Crystals of space group Cmc2_1 that contain carbon: calculated densities

The table lists the densities of 6 crystals of space group Cmc2_1 that contain carbon, as calculated with MACE-MPA-0 in MACE. The mean atomic mass is given by the formula of each crystal and does not come from the calculations.

```
crystal  density (g/cm³)  mean atomic mass (u)
Si3GeC2             3.71                  30.2
NbSi2C3             4.39                  30.9
Si3SnC2             4.30                  37.8
SiSn2C3             5.86                  50.3
Al4CO4              2.70                  20.4
Ga4CO4              4.66                  39.4
```

The table shows a tendency for the density to be higher in crystals whose mean atomic mass is higher. One exception concerns Si3SnC2 and NbSi2C3. The mean atomic mass is higher for Si3SnC2 (37.8 u) than for NbSi2C3 (30.9 u), while the density of Si3SnC2, at 4.30 g/cm³, is lower than that of NbSi2C3, at 4.39 g/cm³. The highest density in the table belongs to SiSn2C3, at 5.86 g/cm³, and the lowest to Al4CO4, at 2.70 g/cm³.